For 16 crystals of three elements, the minimum direct gap and effective electron mass given below were obtained from PBE calculations carried out in CP2K 2026.2. The calculations were performed on structures relaxed beforehand with LDA.

| crystal | structure | minimum direct gap (eV) | electron mass (mₑ) |
|---|---|---|---|
| K2Sn2Se5 | C2/c | 1.1 | 0.45 |
| LaSbO4 | Cmc2_1 | 2.5 | 0.53 |
| TiRuO3 | R3c | 0.3 | 0.94 |
| ScInO3 | P6_3/mmc | 2.6 | 0.31 |
| ZrHf3O8 | P-4m2 | 4.5 | 0.98 |
| LiBiO3 | R-3c | 0.8 | 0.47 |
| Al5GaN6 | P31m | 4.0 | 0.30 |
| CdSnO3 | C2/m | 0.6 | 0.14 |
| LaYO3 | P3m1 | 4.5 | 0.86 |
| Sc5GaN6 | P-62m | 0.8 | 0.45 |
| MgZn4S5 | R3m | 2.4 | 0.19 |
| Ti3SnO8 | C2/m | 1.8 | 0.73 |
| Zr3Si5C8 | P-4 | 0.4 | 0.44 |
| NbInO4 | Cmmm | 2.1 | 0.68 |
| Zn4CdTe5 | I-4m2 | 1.3 | 0.09 |
| LaPO4 | Cmcm | 4.9 | 0.62 |

Among these crystals, LaPO4 has the largest minimum direct gap (4.9 eV) and TiRuO3 the smallest minimum direct gap (0.3 eV). No clear relation between effective electron mass and minimum direct gap is apparent in this table. Separating the 3 crystals that contain lanthanum from the others gives mean minimum direct gaps of 4.0 eV and 1.7 eV, respectively.